Results for crystals of space group Pmm2: minimum direct gap and effective electron mass

Below are minimum direct gap and effective electron mass for 11 crystals of space group Pmm2. These are calculated values, obtained with PBEsol in GPAW 26.7.0. The geometries used here come from a prior PBE relaxation. The mean atomic mass is not a calculated result. It follows from the formula.

| crystal | minimum direct gap (eV) | electron mass (mₑ) | mean atomic mass (u) |
|---|---|---|---|
| MgCd2HgSe4 | 0.387 | 0.054 | 96 |
| Ca2TaBiO6 | 2.026 | 2.366 | 57 |
| Zn3CdTe3S | 0.495 | 0.073 | 90 |
| YScAl2N4 | 0.885 | 0.350 | 30 |
| Ca2SnPbO6 | 0.712 | 0.155 | 50 |
| Zn2Cd2TeSe3 | 0.307 | 0.052 | 90 |
| Mg2Cd2TeSe3 | 0.887 | 0.115 | 80 |
| Mg3CdTe3S | 1.311 | 0.158 | 75 |
| KLaSn2O6 | 1.630 | 0.187 | 51 |
| ScTaPb2O6 | 2.652 | 0.337 | 74 |
| CdPb3Te3S | 0.908 | 0.516 | 144 |

In most cases, the crystal with the larger minimum direct gap also has the larger effective electron mass. The tendency does not hold for Mg3CdTe3S and YScAl2N4. Here Mg3CdTe3S has the larger minimum direct gap, 1.311 eV against 0.885 eV, but a smaller effective electron mass, 0.158 mₑ against 0.350 mₑ. For Ca2TaBiO6 the effective electron mass is 2.366 mₑ, the largest value here. For Zn2Cd2TeSe3 it is 0.052 mₑ, the smallest value.